**Crystals of space group Pnnm compared by density, formation energy, mean nearest-neighbour distance and minimum direct gap**

Here 13 crystals of space group Pnnm are set side by side by their density, formation energy, mean nearest-neighbour distance and minimum direct gap. Every value was computed with PBE using VASP 6.6.1.

| crystal | density (g/cm³) | formation energy (eV/atom) | mean nearest-neighbour distance (Å) | minimum direct gap (eV) |
|---|---|---|---|---|
| Mg3B2O6 | 3.013 | -2.674 | 1.5794 | 5.5 |
| CaLi4B2O6 | 2.319 | -2.479 | 1.6429 | 4.8 |
| La4N2O3 | 6.579 | -2.432 | 2.4094 | 2.3 |
| Ga2SiO5 | 4.231 | -2.182 | 1.7475 | 3.2 |
| La4S3N2 | 5.225 | -1.947 | 2.5745 | 1.7 |
| La4Se3N2 | 5.763 | -1.858 | 2.6245 | 1.5 |
| GaHO2 | 5.307 | -1.521 | 1.4152 | 3.1 |
| Mg3B2S6 | 2.333 | -0.932 | 2.0348 | 2.0 |
| RuP2 | 6.143 | -0.627 | 2.2847 | 0.9 |
| FeP2 | 5.138 | -0.561 | 2.2413 | 0.6 |
| InS | 4.671 | -0.504 | 2.5438 | 1.7 |
| InSe | 5.595 | -0.477 | 2.6747 | 1.2 |
| FeAs2 | 7.442 | -0.266 | 2.3617 | 0.4 |

The formation energy spans a range from -2.674 eV/atom for Mg3B2O6 up to -0.266 eV/atom for FeAs2. As a rule, crystals with a larger minimum direct gap here have a lower formation energy, though the pattern is not without exceptions. GaHO2 and La4S3N2 go against the tendency: GaHO2 has the larger minimum direct gap of the two (3.1 eV against 1.7 eV), while its formation energy is higher (-1.521 eV/atom against -1.947 eV/atom). Among the 5 entries that contain oxygen, the mean formation energy is -2.258 eV/atom, while for the others it is -0.897 eV/atom.